**Crystals that contain silicon: minimum optical phonon frequency and volume per atom**

This page collects the calculated minimum optical phonon frequency and volume per atom of 7 crystals that contain silicon, obtained with PBEsol in GPAW.

| crystal | structure | min. optical phonon at Γ (cm⁻¹) | volume per atom (Å³) |
|---|---|---|---|
| Si3Pb | P-4m2 | 73 | 24.13 |
| ZrSiGe2 | P-4m2 | -46 | 24.51 |
| CaSiAs2 | I-42d | 57 | 23.50 |
| ScIrSi3 | I4mm | 96 | 16.10 |
| Si7Sn | R3 | 39 | 19.32 |
| Si2P2S | Cmc2_1 | 90 | 19.57 |
| YMoSi | P4/nmm | 133 | 18.85 |

The largest volume per atom belongs to ZrSiGe2 at 24.51 Å³, the smallest volume per atom to ScIrSi3 at 16.10 Å³. In most cases, a crystal with a higher minimum optical phonon frequency has a smaller volume per atom. One exception is Si3Pb compared with Si7Sn: a higher minimum optical phonon frequency (73 cm⁻¹ against 39 cm⁻¹), but a larger volume per atom (24.13 Å³ against 19.32 Å³).

In this table a negative frequency denotes an imaginary mode. Its presence means the structure is unstable as given.